## Selected films with (001) faces and their calculated surface energy and mean nearest-neighbour distance

For 9 films with (001) faces, the surface energy and mean nearest-neighbour distance given here were obtained from calculations with PBEsol, performed in Quantum ESPRESSO.

| crystal | crystal structure | film | surface energy (J/m²) | mean nearest-neighbour distance (Å) |
|---|---|---|---|---|
| PbBi(001) | rock salt | 16.0 Å | 0.32 | 3.14 |
| Ag(001) | fcc | 6.2 Å | 1.13 | 2.84 |
| CaSi(001) | Cmcm | 5.8 Å | 1.03 | 2.72 |
| Ir(001) | fcc | 13.4 Å | 3.41 | 2.67 |
| ZrGe2(001) | Cmcm | 9.4 Å | 1.41 | 2.63 |
| CoPd(001) | C2/m | 13.1 Å | 2.14 | 2.50 |
| V(001) | bcc | 7.4 Å | 2.67 | 2.48 |
| Ba2HfO4(001) | I4/mmm | 20.0 Å | 0.56 | 2.26 |
| NaVO3(001) | C2/c | 8.3 Å | 0.40 | 1.82 |

The values of the mean nearest-neighbour distance span the interval between 1.82 Å, found for NaVO3(001), and 3.14 Å, found for PbBi(001). In the present set, the mean nearest-neighbour distance offers no clear indication of the surface energy. With mean nearest-neighbour distances of 2.72 Å and 2.67 Å, CaSi(001) and Ir(001) are nearly alike in this respect. Their surface energies, however, are 1.03 J/m² and 3.41 J/m² respectively.